# Computed maximum zone-centre phonon frequency without LO shift and effective hole mass across crystals that contain carbon

Here are 11 crystals that contain carbon, with their maximum zone-centre phonon frequency without LO shift and effective hole mass as calculated with PBE using VASP.

| crystal | max. phonon at Γ, no LO shift (cm⁻¹) | hole mass (mₑ) |
|---|---|---|
| SiCO4 (I-4) | 1071.8 | 3.76 |
| Ti3CO8 (P3m1) | 1113.0 | 1.77 |
| Si3CO8 (Cmmm) | 932.4 | 1.47 |
| Si4SnC5 (R3m) | 902.4 | 0.61 |
| Si5SnC6 (P3m1) | 907.7 | 0.61 |
| Si5GeSnC5 (R3) | 771.7 | 0.58 |
| Hf2Si3C5 (R3m) | 841.7 | 0.43 |
| BC2N (P222_1) | 1225.0 | 0.42 |
| SiSnC2 (P-4m2) | 689.6 | 0.36 |
| LiGaC (P6_3/mmc) | 636.3 | 0.33 |
| SnC (P6_3mc) | 625.7 | 0.18 |

BC2N tops the list for maximum zone-centre phonon frequency without LO shift with 1225.0 cm⁻¹, while SnC comes last with 625.7 cm⁻¹. By and large, the higher the maximum zone-centre phonon frequency without LO shift, the larger the effective hole mass. Not every pair fits. With a maximum zone-centre phonon frequency without LO shift of 1225.0 cm⁻¹, BC2N is ahead of Si4SnC5 at 902.4 cm⁻¹, but its effective hole mass of 0.42 mₑ is smaller than the 0.61 mₑ of Si4SnC5. Split the table in two. The 3 crystals that contain oxygen average 1039.1 cm⁻¹ in maximum zone-centre phonon frequency without LO shift, the remainder 825.0 cm⁻¹.